**Computed band gaps for crystals of space group Pm that contain sulfur**

This table contains band gaps of 9 crystals of space group Pm that contain sulfur, computed at the PBE level with CP2K 2026.2. All structures had previously been relaxed using LDA. The mean atomic mass is derived from the chemical formula rather than from the calculations. Measured band gaps are usually larger than those calculated with PBE.

```
crystal      mean atomic mass (u)  band gap (eV)
Mg3Zn5S8                    41.02            2.5
Mg3Zn4CdS8                  43.96            2.2
Mg3Zn2Cd3S8                 49.84            2.0
Mg3ZnCd4S8                  52.78            1.9
Mg3Cd5S8                    55.72            1.8
ZrHf3Pb4S12                 92.01            1.0
Zr3HfPb4S12                 83.28            0.9
Cd8Se7S                     92.76            0.8
Hg4Te2SeS                  146.07            0.0
```

Where the band gap is larger, the mean atomic mass is usually lower. One exception is given by ZrHf3Pb4S12 and Zr3HfPb4S12, with values of band gap of 1.0 eV and 0.9 eV and values of mean atomic mass of 92.01 u and 83.28 u. Here the crystal with the larger band gap, ZrHf3Pb4S12, has the higher mean atomic mass.